For 11 crystals that contain molybdenum we have calculated the density of states near the Fermi level and Fermi velocity with WC, and the runs were done in Quantum ESPRESSO. The results are tabulated below. The crystal structures had been relaxed beforehand with PBEsol.

| crystal | structure | DOS within 0.2 eV of the Fermi level (states/eV per atom) | mean Fermi velocity (×10⁵ m/s) |
|---|---|---|---|
| Co2CuMo | P4/mmm | 1.1 | 2.59 |
| MoAs | I4_1md | 0.7 | 3.42 |
| NiMo | R-3m | 1.2 | 4.20 |
| TiNbMo2 | Imm2 | 0.8 | 4.41 |
| TaMoN2 | Imm2 | 0.3 | 5.07 |
| NbMoN | P3m1 | 0.6 | 5.48 |
| TaMoN | P3m1 | 0.6 | 5.57 |
| Ta2WMo | Immm | 0.7 | 6.04 |
| MoP | WC type | 0.4 | 6.29 |
| TaMo | P4/nmm | 0.6 | 7.17 |
| W3Mo | P2/m | 0.5 | 7.57 |

Taken across the table, the crystals with the higher density of states near the Fermi level mostly show the lower Fermi velocity. TaMo goes against this: its density of states near the Fermi level is higher than that of TaMoN2 (0.6 states/eV per atom against 0.3 states/eV per atom), yet its Fermi velocity is higher (7.17 ×10⁵ m/s against 5.07 ×10⁵ m/s). A further case: Ta2WMo has a higher density of states near the Fermi level than NbMoN (0.7 states/eV per atom as opposed to 0.6 states/eV per atom), and yet the Fermi velocity of Ta2WMo, 6.04 ×10⁵ m/s, is higher than that of NbMoN, 5.48 ×10⁵ m/s.